The table below lists the maximum atomic spin moment and mean nearest-neighbour distance of 6 crystals that contain tellurium, all calculated with PBEsol in Quantum ESPRESSO.

```
crystal   structure  max. spin moment of an atom (μB)  mean nearest-neighbour distance (Å)
CoTe2          Pnnm                              0.29                                2.547
V2TeSe         C2/m                              1.86                                2.527
CrFeTeSe       P3m1                              2.84                                2.508
Mn5CdTe      P4/mmm                              3.17                                2.682
MnNiTe2        R-3m                              3.78                                2.682
MnTe       wurtzite                              4.32                                2.716
```

In most cases, the crystals with a larger mean nearest-neighbour distance also show a larger maximum atomic spin moment. Exceptions exist. Take CoTe2: its mean nearest-neighbour distance, 2.547 Å, is larger than that of CrFeTeSe, 2.508 Å. Yet its maximum atomic spin moment, 0.29 μB, is smaller than that of CrFeTeSe, 2.84 μB.